### Net spin moment per atom and degree of spin polarisation near the Fermi level in crystals of four elements

Here we collect the net spin moment per atom and degree of spin polarisation near the Fermi level of 10 crystals of four elements. The values come from calculations with LDA, run in FLEUR. All structures were first relaxed with PBE+D3(BJ). The calculations here used those structures.

```
crystal,structure,net moment per atom (μB),degree of spin polarisation (%)
ZrVSe2S2,P-3m1,0.18,51.07
ZrHfVTe6,P3m1,0.12,31.30
ZrVSe2S2,P3m1,0.16,43.75
LaCeTeI2,R3m,0.22,72.62
VPtSe2S2,P-3m1,0.14,11.05
VPt2Te2Se4,P-3m1,0.16,69.88
VSnSe2S2,P3m1,0.17,66.22
VSnSeS3,P3m1,0.17,63.66
VPtTe2Se2,P2/m,0.21,41.16
Co3Ni2Si3Ge2,Cmmm,0.06,8.93
```

LaCeTeI2 has the largest net spin moment per atom in the table, 0.22 μB. Co3Ni2Si3Ge2 has the smallest, 0.06 μB. The degree of spin polarisation near the Fermi level tends to follow the net spin moment per atom. When the net spin moment per atom is larger, the degree of spin polarisation near the Fermi level is mostly higher. VPtTe2Se2 and VPt2Te2Se4 go against this trend. VPtTe2Se2 has the larger net spin moment per atom of the two, 0.21 μB against 0.16 μB. Yet its degree of spin polarisation near the Fermi level is lower: 41.16 % against 69.88 %.